The table lists densities of states near the Fermi level for 11 crystals that contain niobium, calculated with WC in FLEUR MaX-R8.1. All calculations used structures relaxed earlier with r2SCAN. The formula alone gives the mean atomic mass. It is not a calculated result.

| crystal | structure | mean atomic mass (u) | DOS within 0.2 eV of the Fermi level (states/eV per atom) |
|---|---|---|---|
| Li2NbF6 | P-31m | 24.53 | 1.480 |
| TiNbCo6 | P4/mmm | 61.80 | 1.122 |
| Ti2NbAl6 | C222 | 38.95 | 1.069 |
| TiNbCu2 | P-6m2 | 66.97 | 1.046 |
| Nb3Al2W3 | Pmm2 | 110.53 | 0.891 |
| Nb2GaC | P6_3/mmc | 66.89 | 0.441 |
| Ba2NbO4 | I4/mmm | 61.65 | 0.397 |
| NbSi2 | P6_422 | 49.69 | 0.378 |
| TiNbAl6 | Cmmm | 37.83 | 0.316 |
| Sr2HfNbO6 | P4/mmm | 54.26 | 0.220 |
| BaNaNb2O6 | P4/mmm | 44.21 | 0.179 |

The density of states near the Fermi level ranges from 0.179 states/eV per atom for BaNaNb2O6 to 1.480 states/eV per atom for Li2NbF6. Across the table, mean atomic mass and density of states near the Fermi level vary without a clear relation. The mean density of states near the Fermi level is 0.265 states/eV per atom among the 3 crystals that contain oxygen and 0.843 states/eV per atom among the others.